# Surface energy and band gap for films with (11-20) faces

For 6 films with (11-20) faces, the surface energy and band gap were calculated in GPAW with PBE. The results are tabulated here.

| crystal | crystal structure | film | surface energy (J/m²) | band gap (eV) |
|---|---|---|---|---|
| GaCuS2(11-20) | P3m1 | 3.8 Å | 0.3 | 1.889 |
| CaGe2(11-20) | CdI2 type | 14.2 Å | 0.6 | 0.000 |
| MgSnN2(11-20) | P-6m2 | 5.6 Å | 1.0 | 0.000 |
| As(11-20) | R-3m | 17.1 Å | 0.7 | 0.000 |
| GaAuTeS(11-20) | R3m | 8.5 Å | 0.1 | 1.138 |
| Li2MgGe2Sn(11-20) | R3m | 9.0 Å | 0.5 | 0.000 |

In most cases, the surface energy is lower where the band gap is larger. GaCuS2(11-20) runs against this: its band gap is larger than that of GaAuTeS(11-20) (1.889 eV against 1.138 eV), yet its surface energy is higher (0.3 J/m² against 0.1 J/m²). For MgSnN2(11-20) the surface energy is 1.0 J/m², the highest surface energy listed. For GaAuTeS(11-20) it is 0.1 J/m², the lowest surface energy listed.